# Calculated band gap, reflectance at 589 nm, refractive index at 193 nm and extinction coefficient at 589 nm for crystals that contain oxygen

For 7 crystals that contain oxygen, the band gap, reflectance at 589 nm, refractive index at 193 nm and extinction coefficient at 589 nm were calculated with BEEF-vdW in VASP 6.6.1 and collected in the table below.

| crystal | structure | band gap (eV) | reflectance at 589 nm (%) | refractive index at 193 nm | extinction coefficient at 589 nm |
|---|---|---|---|---|---|
| Sr2SiGeO6 | P4/mmm | 0.8 | 13.82 | 2.5 | 0.189 |
| Sr2SiGeO6 | Pmma | 0.6 | 13.52 | 2.4 | 0.215 |
| SrSiO3 | cubic perovskite | 2.5 | 11.33 | 2.3 | 0.000 |
| SrGeO3 | cubic perovskite | 0.0 | 13.33 | 2.3 | 0.287 |
| ScAgO2 | R-3m | 2.2 | 19.86 | 1.7 | 0.000 |
| ScAl2Ag3O6 | C2/m | 1.6 | 20.21 | 1.4 | 0.004 |
| AlAgO2 | R-3m | 1.5 | 19.61 | 0.9 | 0.000 |

Crystals with a larger band gap tended to have a lower extinction coefficient at 589 nm. Not every crystal followed this tendency. ScAl2Ag3O6, with a band gap of 1.6 eV, had a larger band gap than AlAgO2 (1.5 eV), yet its extinction coefficient at 589 nm of 0.004 was higher than the 0.000 of AlAgO2. Divided into the 3 crystals that contain germanium and the remaining ones, the table gave mean values of band gap of 0.5 eV and 2.0 eV. SrSiO3 showed the largest band gap in the table (2.5 eV), while the smallest band gap, 0.0 eV, was found for SrGeO3.